Results for crystals of space group R3m: Fermi velocity and density of states near the Fermi level

We calculated the Fermi velocity and density of states near the Fermi level of 16 crystals of space group R3m with PBEsol in SIESTA 5.4.2 and give the results in the table. The crystal structures were relaxed beforehand with r2SCAN, a different method from the one used for these values. The mean atomic mass needs no calculation of the crystal. It is fixed by the chemical formula.

```
crystal  mean atomic mass (u)  mean Fermi velocity (×10⁵ m/s)  DOS within 0.2 eV of the Fermi level (states/eV per atom)
TiCrSiC                 34.99                             2.3                                                       0.94
TiAl2Co                 40.19                             2.2                                                       0.99
TiMoCN                  42.46                             5.2                                                       0.39
TiRuCN                  43.74                             2.5                                                       0.64
TiMoSiC                 45.98                             3.4                                                       0.77
V2GeC                   46.63                             3.1                                                       0.66
ZrMoSiC                 56.82                             2.9                                                       0.37
NbMoSiC                 57.24                             3.5                                                       0.87
HfVCN                   63.86                             4.0                                                       0.45
HfTiSiC                 66.61                             4.8                                                       0.40
HfNbCN                  74.35                             6.7                                                       0.33
HfMoCN                  75.11                             5.3                                                       0.39
HfMoSiC                 78.63                             3.4                                                       0.36
TaMoSiC                 79.25                             3.8                                                       0.81
In2SbN                  91.35                             4.8                                                       0.31
HfWCN                   97.09                             6.5                                                       0.31
```

Sorting by Fermi velocity roughly sorts by density of states near the Fermi level as well, but in the opposite direction. This does not hold for TaMoSiC against ZrMoSiC. With 3.8 ×10⁵ m/s its Fermi velocity is higher than the 2.9 ×10⁵ m/s of ZrMoSiC, but its density of states near the Fermi level is higher: 0.81 states/eV per atom compared with 0.37 states/eV per atom.